### Crystals of space group R3m that contain oxygen: effective electron mass, minimum optical phonon frequency and maximum zone-centre phonon frequency without LO shift

The table lists 18 crystals of space group R3m that contain oxygen with their effective electron mass, minimum optical phonon frequency and maximum zone-centre phonon frequency without LO shift. All values were calculated with PBE in VASP 6.6.1.

```
crystal     electron mass (mₑ)  min. optical phonon at Γ (cm⁻¹)  max. phonon at Γ, no LO shift (cm⁻¹)
Na2ZrAlBO6               0.490                           -182.7                                1117.1
ZrHfPb2O6                0.363                            -63.9                                 776.5
HfTiPb2O6                1.357                            -43.2                                 778.2
CaTiO3                   1.127                             38.4                                 614.7
MgZn3CdO5                0.149                             39.1                                 600.5
RbLuSO                   0.365                             64.6                                 362.6
GaInCdO4                 0.134                             65.1                                 578.6
KBrO3                    0.863                             66.8                                 759.0
AlInCdO4                 0.213                             69.6                                 648.9
NaCu3SO                  2.577                             71.9                                 556.1
InGaZnO4                 0.178                             85.7                                 601.4
ScZnGaO4                 0.328                             99.1                                 625.4
ZnAlGaO4                 0.255                            101.3                                 696.3
SrTiO3                   0.816                            107.3                                 543.0
NaCNO                    0.658                            112.6                                2242.8
KNbO3                    0.921                            173.8                                 586.0
AlInO3                   0.256                            176.8                                 631.1
AlAsO3                   0.740                            251.1                                 739.8
```

The effective electron mass and the maximum zone-centre phonon frequency without LO shift show no clear relation in this table. The largest value of the effective electron mass is 2.577 mₑ, for NaCu3SO. The smallest is 0.134 mₑ, for GaInCdO4. Among the crystals, 3 contain sodium. Their mean effective electron mass is 1.242 mₑ, against 0.538 mₑ for the rest.

In this table, a negative phonon frequency stands for an imaginary one. Such a mode indicates that the structure is unstable as given.